**Calculated maximum atomic spin moment and maximum shift of a host atom for nitrogen vacancies in crystals that contain nitrogen**

This table contains calculated values of the maximum atomic spin moment and maximum shift of a host atom for 7 nitrogen vacancies in crystals that contain nitrogen. The calculations were made with r2SCAN in VASP 6.6.1.

```
crystal  crystal structure                                     defect  max. spin moment of an atom (μB)  max. shift of a host atom (Å)
ScN            zinc blende                N vacancy, cell of 31 atoms                             0.042                            0.1
Si3N4               P6_3/m  N vacancy (site 2 of 2), cell of 41 atoms                             0.112                            0.1
NaSi2N3             Cmc2_1  N vacancy (3-fold site), cell of 35 atoms                             0.168                            0.2
Si2N2O              Cmc2_1                N vacancy, cell of 29 atoms                             0.186                            0.3
Al3AsPN               Imm2                N vacancy, cell of 29 atoms                             0.039                            0.3
Si2GeN4                 Pm  N vacancy (site 2 of 8), cell of 27 atoms                             0.202                            0.4
AgCNO                  R3m                N vacancy, cell of 31 atoms                             0.190                            0.8
```

Where the maximum atomic spin moment is larger, the maximum shift of a host atom is usually larger too. The N vacancy in Si3N4 does not follow this tendency. Compared with the N vacancy in Al3AsPN, it has the larger maximum atomic spin moment (0.112 μB against 0.039 μB), but the smaller maximum shift of a host atom (0.1 Å against 0.3 Å). The 4 crystals that contain silicon have a mean maximum atomic spin moment of 0.167 μB, the others one of 0.090 μB. The largest maximum atomic spin moment in the table is found for the N vacancy in Si2GeN4 (0.202 μB), the smallest for the N vacancy in Al3AsPN (0.039 μB).